For 6 crystals of space group C222_1, the table gives lattice parameter c, density and mean nearest-neighbour distance. The values come from PBE+D3(BJ) calculations that I run in CP2K 2026.2.

```
crystal    c (Å)  density (g/cm³)  mean nearest-neighbour distance (Å)
In3SbP2   6.1296             5.10                               2.6097
In3AsP2   5.9828             4.98                               2.5751
AlGa2As3  5.6890             4.70                               2.4590
SnSiO4    7.3560             3.76                               1.6893
GeO2      8.4954             3.65                               1.7550
SiGeO4    6.8800             3.29                               1.6578
```

SiGeO4 has the smallest mean nearest-neighbour distance, 1.6578 Å, and In3SbP2 the largest, 2.6097 Å. The mean nearest-neighbour distance and the density mostly go together. A larger mean nearest-neighbour distance usually comes with a higher density. Against this tendency, GeO2 has a larger mean nearest-neighbour distance than SnSiO4 (1.7550 Å against 1.6893 Å) and yet a lower density (3.65 g/cm³ against 3.76 g/cm³).